Calculations with revTPSS in VASP yield the net spin moment per atom and density of states near the Fermi level of the 10 crystals that contain platinum in the table. The calculations start from structures relaxed earlier with PBEsol.

```json
[
  {"crystal": "AlNi6Pt (P4/mmm)", "net moment per atom (μB)": 0.3, "DOS within 0.2 eV of the Fermi level (states/eV per atom)": 1.32},
  {"crystal": "MnNi6Pt (P4/mmm)", "net moment per atom (μB)": 0.9, "DOS within 0.2 eV of the Fermi level (states/eV per atom)": 1.30},
  {"crystal": "MnFePd3Pt3 (P2/m)", "net moment per atom (μB)": 1.1, "DOS within 0.2 eV of the Fermi level (states/eV per atom)": 0.75},
  {"crystal": "Co4PdPt3 (Pmmm)", "net moment per atom (μB)": 1.1, "DOS within 0.2 eV of the Fermi level (states/eV per atom)": 0.94},
  {"crystal": "Co2NiPt (Cmmm)", "net moment per atom (μB)": 1.1, "DOS within 0.2 eV of the Fermi level (states/eV per atom)": 0.92},
  {"crystal": "Cr3PtTe3Se (P3m1)", "net moment per atom (μB)": 1.2, "DOS within 0.2 eV of the Fermi level (states/eV per atom)": 0.53},
  {"crystal": "FePt (CsCl type)", "net moment per atom (μB)": 1.7, "DOS within 0.2 eV of the Fermi level (states/eV per atom)": 1.21},
  {"crystal": "MnFe3NiPt3 (P2/m)", "net moment per atom (μB)": 1.8, "DOS within 0.2 eV of the Fermi level (states/eV per atom)": 0.63},
  {"crystal": "Mn3Fe2Pt (P-3m1)", "net moment per atom (μB)": 1.8, "DOS within 0.2 eV of the Fermi level (states/eV per atom)": 0.70},
  {"crystal": "Mn5Co4Pt (P4/mmm)", "net moment per atom (μB)": 2.1, "DOS within 0.2 eV of the Fermi level (states/eV per atom)": 0.66}
]
```

The net spin moment per atom ranges from 0.3 μB for AlNi6Pt to 2.1 μB for Mn5Co4Pt. A higher density of states near the Fermi level mostly goes with a smaller net spin moment per atom. The tendency does not hold for FePt and MnFePd3Pt3: the density of states near the Fermi level of FePt is higher (1.21 states/eV per atom against 0.75 states/eV per atom), but its net spin moment per atom, 1.7 μB, is larger than that of MnFePd3Pt3, 1.1 μB. The 4 crystals that contain iron have a mean net spin moment per atom of 1.6 μB, the others one of 1.1 μB.